The table below lists the calculated lattice parameter a and transverse speed of sound of 12 crystals of space group P312. All values were obtained with SevenNet-l3i5 in SevenNet 0.13.0.

```
crystal       a (Å)  transverse speed of sound (km/s)
BaNaVF6      5.7271                             2.212
Zr3Hf3O2     5.6342                             2.185
SrBiSbO6     5.5104                             2.479
LaTiBiO6     5.4258                             2.631
Pb2Sb3AsO12  5.2851                             2.553
GaBiTeO6     5.2301                             2.848
PbSbAsO6     5.1878                             2.635
SrMnTeO6     5.1465                             2.935
SrMnWO6      5.1447                             2.663
LaTiAsO6     5.0863                             3.223
Pb2SbAs3O12  5.0808                             2.731
TaAl10W      4.9165                             2.644
```

Crystals with a larger lattice parameter a tend, on the whole, to have a lower transverse speed of sound. The trend fails for SrMnTeO6 against TaAl10W: SrMnTeO6 leads in lattice parameter a (5.1465 Å against 4.9165 Å), but its transverse speed of sound is higher (2.935 km/s against 2.644 km/s). These calculations do not reveal whether each crystal can be made in practice. Some of the structures considered here are purely hypothetical.